This table gives 9 crystals with the antifluorite structure with their lattice parameter a, density and formation energy, calculated in SevenNet with SevenNet-0.

\begin{tabular}{lrrr}
\hline
crystal & a (Å) & density (g/cm³) & formation energy (eV/atom) \\
\hline
Al2Cu & 5.768 & 4.07 & -0.20 \\
V2Ni & 5.555 & 6.22 & 0.30 \\
In2Cd & 6.988 & 6.66 & 0.00 \\
Al2Pt & 5.948 & 7.86 & -0.95 \\
Rh2P & 5.570 & 9.10 & -0.72 \\
In2Pt & 6.487 & 10.34 & -0.50 \\
Hf2Co & 6.188 & 11.66 & -0.12 \\
Ta2Co & 5.905 & 13.57 & 0.10 \\
Ir2P & 5.595 & 15.75 & -0.41 \\
\hline
\end{tabular}

Here density says little about lattice parameter a.